## Computed elastic constant C33 and Poisson's ratio for crystals that contain gallium

Here we collect the elastic constant C33 and Poisson's ratio of 12 crystals that contain gallium. Every value was calculated with MACE-MPA-0+D3(BJ), using MACE.

```json
[
  {"crystal": "Ga2In2Te3S", "structure": "R3m", "C33 (GPa)": 34, "Poisson's ratio": 0.2501},
  {"crystal": "GaIn3Te2S2", "structure": "P3m1", "C33 (GPa)": 38, "Poisson's ratio": 0.3108},
  {"crystal": "Ga2SeS", "structure": "P-6m2", "C33 (GPa)": 45, "Poisson's ratio": 0.2621},
  {"crystal": "Lu2GaInSe6", "structure": "P-6m2", "C33 (GPa)": 73, "Poisson's ratio": 0.4039},
  {"crystal": "AlGaIn3Sb5", "structure": "R3m", "C33 (GPa)": 89, "Poisson's ratio": 0.3201},
  {"crystal": "AlGa2In2Sb5", "structure": "R3m", "C33 (GPa)": 95, "Poisson's ratio": 0.3141},
  {"crystal": "AlGa4As5", "structure": "I-4m2", "C33 (GPa)": 107, "Poisson's ratio": 0.2951},
  {"crystal": "GaP", "structure": "wurtzite", "C33 (GPa)": 196, "Poisson's ratio": 0.2941},
  {"crystal": "AlGaPN", "structure": "P3m1", "C33 (GPa)": 198, "Poisson's ratio": 0.3082},
  {"crystal": "ScGa2InO6", "structure": "R3", "C33 (GPa)": 228, "Poisson's ratio": 0.3090},
  {"crystal": "Zn2GaIn3O8", "structure": "R-3m", "C33 (GPa)": 252, "Poisson's ratio": 0.3208},
  {"crystal": "Sc3AlGaN5", "structure": "I4mm", "C33 (GPa)": 352, "Poisson's ratio": 0.2334}
]
```

For these crystals, the elastic constant C33 and the Poisson's ratio appear to vary independently of each other. No crystal here goes above the elastic constant C33 of Sc3AlGaN5, which is 352 GPa, or below that of Ga2In2Te3S, which is 34 GPa.